**Maximum gap near the Fermi level and maximum shift of a host atom in gallium interstitials**

For 9 gallium interstitials I computed the maximum gap near the Fermi level and maximum shift of a host atom using PBEsol as implemented in VASP 6.6.1. The values are collected below.

| crystal | crystal structure | defect | max. gap near the Fermi level (eV) | max. shift of a host atom (Å) |
|---|---|---|---|---|
| GaIn4P5 | R3m | Ga interstitial, cell of 31 atoms | 0.39 | 0.1 |
| Ga2InP3 | P3m1 | Ga interstitial, cell of 25 atoms | 0.35 | 0.1 |
| Al2GaAs3 | I-4m2 | Ga interstitial, cell of 31 atoms | 1.23 | 0.2 |
| AlGaInN3 | P3m1 | Ga interstitial, cell of 37 atoms | 0.28 | 0.7 |
| GaN | wurtzite | Ga interstitial, +1% biaxial strain in the (0001) plane, cell of 37 atoms | 0.64 | 0.8 |
| GaAl3N4 | P3m1 | Ga interstitial, +3% biaxial strain in the (0001) plane, cell of 33 atoms | 1.32 | 0.9 |
| Al2GaInSe6 | Pm | Ga interstitial, cell of 31 atoms | 0.50 | 1.3 |
| GaInO3 | P6_3/mmc | Ga interstitial, cell of 31 atoms | 0.89 | 1.6 |
| Ga3As2P | P3m1 | Ga interstitial, cell of 25 atoms | 0.30 | 2.4 |

Knowing the maximum shift of a host atom of a crystal in this table tells me little about its maximum gap near the Fermi level.